The table below gives the estimated Vickers hardness, Grüneisen parameter and c-axis lattice thermal conductivity at 300 K of 8 crystals that contain gallium. I calculated all values with PBEsol in VASP.

\begin{tabular}{lrrrr}
\hline
crystal & structure & estimated Vickers hardness (GPa) & Grüneisen parameter at 300 K & c-axis lattice thermal conductivity at 300 K (W/(m K)) \\
\hline
Ga3P2N & I-4m2 & 9.2 & 0.857 & 25.02 \\
Ga3AsP2 & I-4m2 & 7.5 & 0.728 & 29.31 \\
Ga3InP4 & I-42m & 7.0 & 0.645 & 45.02 \\
GaAl3As4 & I-42m & 6.1 & 0.522 & 37.74 \\
AlGa2InAs4 & P-4m2 & 5.6 & 0.671 & 11.44 \\
GaIn2AsP2 & I-4m2 & 5.2 & 0.646 & 12.68 \\
GaAlSb2 & P-4m2 & 4.5 & 0.618 & 31.10 \\
Al3GaSb4 & I-42m & 4.4 & 0.482 & 30.42 \\
\hline
\end{tabular}

At 0.857, the Grüneisen parameter of Ga3P2N is the largest in the set. The smallest Grüneisen parameter belongs to Al3GaSb4, with 0.482. A larger Grüneisen parameter usually goes together with a higher estimated Vickers hardness in this table. The tendency does not hold for AlGa2InAs4 and Ga3InP4. The Grüneisen parameter is 0.671 for AlGa2InAs4 and 0.645 for Ga3InP4, so it is larger for AlGa2InAs4, whereas the estimated Vickers hardness of AlGa2InAs4 (5.6 GPa) is lower than that of Ga3InP4 (7.0 GPa). Crystals that contain phosphorus, of which there are 4, average 0.719 in Grüneisen parameter, while the others average 0.573.